Table of volume per atom, band gap on the k-point mesh and formation energy for crystals that contain magnesium

The values below are calculated, not measured. They give the volume per atom, band gap on the k-point mesh and formation energy of 12 crystals that contain magnesium, from PBE+U runs in VASP 6.6.1. A gap below 0.1 eV counts as zero. Note one point about the mean atomic mass. It is taken from the formula, not calculated.

| crystal | volume per atom (Å³) | gap on the k-point mesh (eV) | mean atomic mass (u) | formation energy (eV/atom) |
|---|---|---|---|---|
| EuMg2Co9 (P6_3/mmc) | 13.8 | 0.0 | 60.9 | 0.048 |
| EuMg7FeRu4 (Imm2) | 18.4 | 0.0 | 60.2 | 0.017 |
| GdMg2Ag9 (P6_3/mmc) | 20.4 | 0.0 | 98.1 | -0.107 |
| Eu4MgSi2N6 (Fddd) | 15.5 | 0.9 | 59.4 | -1.210 |
| MgFeCo4O8 (I-4m2) | 9.8 | 1.8 | 31.7 | -1.645 |
| Mg3FeCoO6 (R-3c) | 10.1 | 2.3 | 25.8 | -2.147 |
| MgV2FeO6 (P1) | 10.5 | 1.0 | 27.8 | -2.422 |
| NaMgVO4 (Cmcm) | 12.4 | 3.6 | 23.2 | -2.592 |
| K4MgNi3F12 (Im-3m) | 13.4 | 5.2 | 29.2 | -2.896 |
| MgVCuF6 (P-31c) | 12.0 | 0.1 | 28.1 | -2.913 |
| Rb3MgCo2F9 (P4/mmm) | 14.4 | 2.5 | 38.0 | -2.919 |
| YMgV2O6 (P2_1) | 10.9 | 1.2 | 31.1 | -2.998 |

The volume per atom is largest for GdMg2Ag9 (20.4 Å³) and smallest for MgFeCo4O8 (9.8 Å³). In most cases, a crystal with a larger volume per atom also has a higher mean atomic mass. This is a tendency, not a law. Compare NaMgVO4 and MgFeCo4O8: volume per atom 12.4 Å³ and 9.8 Å³, mean atomic mass 23.2 u and 31.7 u. Here the crystal with the larger volume per atom has the lower mean atomic mass, against the trend. Split the table in two. The 5 crystals that contain oxygen have a mean volume per atom of 10.7 Å³. The remaining ones average 15.4 Å³.